### Point defects in crystals that contain bismuth: distance to the site's neighbours, change in volume per atom and density of states near the Fermi level

Here are 8 point defects in crystals that contain bismuth. The columns show distance to the site's neighbours, change in volume per atom and density of states near the Fermi level. These are calculated values. The method is PBEsol, and the program is GPAW 26.7.0.

```
crystal     crystal structure                      defect  mean distance to neighbours (Å)  change in volume (%)  DOS within 0.4 eV of the Fermi level (states/eV per atom)
LaFe2BiO6                  R3                      25% Ti                             1.96                   3.7                                                      0.351
Cu2AuBi3                P-3m1                      25% Li                             2.86                   0.9                                                      0.443
CuBi2                  I4/mcm  Pt-doped, cell of 24 atoms                             2.96                   0.2                                                      0.472
InBi              zinc blende  Hg-doped, cell of 32 atoms                             2.86                  -0.4                                                      0.157
Mg4GaBi                  R-3m                      25% Pb                             2.94                  -0.6                                                      0.195
LuPtBi           half-Heusler                    12.5% Ni                             2.78                  -1.4                                                      0.095
Li4CuAgBi2                R3m                    12.5% Sn                             2.97                  -1.6                                                      0.090
LuBi                rock salt                      25% Hf                             3.03                  -3.5                                                      0.317
```

The top value of the distance to the site's neighbours belongs to LuBi with 25% Hf: 3.03 Å. The bottom value belongs to LaFe2BiO6 with 25% Ti: 1.96 Å. The distance to the site's neighbours and the change in volume per atom tend to move in opposite directions. A larger distance to the site's neighbours usually comes with a smaller change in volume per atom. Not every pair fits. Pt-doped CuBi2 has the larger distance to the site's neighbours, 2.96 Å compared with 2.78 Å for LuPtBi with 12.5% Ni. Its change in volume per atom, 0.2 %, is larger than the -1.4 % of LuPtBi with 12.5% Ni.